Computed effective electron mass and mean nearest-neighbour distance for crystals that contain oxygen

Below are 11 crystals that contain oxygen. The effective electron mass and mean nearest-neighbour distance shown for them are PBE+D3 results from CP2K.

| crystal | structure | electron mass (mₑ) | mean nearest-neighbour distance (Å) |
|---|---|---|---|
| Zn4B3SbO10 | Cm | 0.882 | 1.589 |
| Si3CO8 | C2 | 0.836 | 1.533 |
| Si2GeSnO8 | P3 | 0.629 | 1.663 |
| GeCO4 | P2_1 | 0.614 | 1.524 |
| As4S3O3 | C2 | 0.612 | 1.988 |
| SiO2 | P6_222 | 0.526 | 1.621 |
| Ca5Se4O | I4/mmm | 0.459 | 2.700 |
| LaGaO3 | Imma | 0.391 | 2.079 |
| AlGaIn2O6 | Cm | 0.219 | 1.943 |
| MgZn3O4 | Cm | 0.199 | 1.992 |
| CdSnO3 | C2/m | 0.142 | 2.100 |

In the table, Ca5Se4O has the largest mean nearest-neighbour distance. That value is 2.700 Å. At the other end sits GeCO4, with 1.524 Å. Now compare the effective electron mass with the mean nearest-neighbour distance. Crystals whose effective electron mass is larger mostly have a smaller mean nearest-neighbour distance. This is a tendency, not a strict rule. Compare Ca5Se4O with MgZn3O4. The effective electron mass is 0.459 mₑ for Ca5Se4O and 0.199 mₑ for MgZn3O4. The mean nearest-neighbour distance is 2.700 Å for Ca5Se4O and 1.992 Å for MgZn3O4. So here the trend breaks, since the mean nearest-neighbour distance of Ca5Se4O is larger.

We should keep in mind that not all of these crystals may be makeable. Calculations of this kind cannot show that. Some exist only on paper.